This table contains minimum optical phonon frequency, effective hole mass and maximum zone-centre phonon frequency without LO shift of 7 crystals that contain rubidium, computed at the r2SCAN level with VASP.

| crystal | structure | min. optical phonon at Γ (cm⁻¹) | hole mass (mₑ) | max. phonon at Γ, no LO shift (cm⁻¹) |
|---|---|---|---|---|
| CsRbPtCl6 | F-43m | 53.2 | 3.14 | 333.73 |
| RbBiF4 | R-3m | 52.9 | 2.79 | 429.67 |
| RbCaBr3 | cubic perovskite | 11.4 | 1.41 | 216.30 |
| RbCdP | P4/nmm | 71.2 | 0.53 | 247.39 |
| RbPbBr3 | cubic perovskite | -30.6 | 0.17 | 97.20 |
| RbSnBr3 | cubic perovskite | -31.1 | 0.06 | 44.41 |
| RbGeBr3 | cubic perovskite | -89.0 | 0.05 | 83.94 |

In general, the effective hole mass is larger where the maximum zone-centre phonon frequency without LO shift is higher. An exception is seen for RbBiF4 and CsRbPtCl6: RbBiF4 has the higher maximum zone-centre phonon frequency without LO shift of the two (429.67 cm⁻¹ against 333.73 cm⁻¹), yet its effective hole mass is smaller (2.79 mₑ against 3.14 mₑ). The effective hole mass ranges from 0.05 mₑ for RbGeBr3 to 3.14 mₑ for CsRbPtCl6. As is customary, imaginary phonon frequencies are reported here with a negative sign. A structure for which they appear is not stable in the form considered.